### A look at volume per atom and density in crystals of space group R-3c that contain iodine

Using the unnamed code and PBE, we calculated the volume per atom and density for 6 crystals of space group R-3c that contain iodine, and the table shows the results. Unlike the other properties, the mean atomic mass needs no calculation beyond simple arithmetic, since it comes straight from the formula.

```
crystal  volume per atom (Å³)  density (g/cm³)  mean atomic mass (u)
Na3I2                  43.435            2.468                    65
Mg3I2                  37.781            2.872                    65
B2I3                   34.496            3.873                    80
Sc3I2                  28.357            4.552                    78
Be3I2                  27.406            3.403                    56
Ta3I2                  23.524           11.247                   159
```

Of all the crystals here, Na3I2 has the largest volume per atom (43.435 Å³) and Ta3I2 the smallest (23.524 Å³). A higher density mostly comes with a smaller volume per atom.

B2I3 and Be3I2 go against this trend. B2I3 has the higher density (3.873 g/cm³ against 3.403 g/cm³), yet its volume per atom is larger, at 34.496 Å³ against 27.406 Å³. Even with a larger volume per atom, B2I3 beats Be3I2 in density. Its atoms weigh 80 u on average, against 56 u for Be3I2, and since density is mean atomic mass divided by volume per atom, this is the whole story.

Measured volumes are usually slightly smaller than those from PBE, so the densities from PBE are usually slightly too low.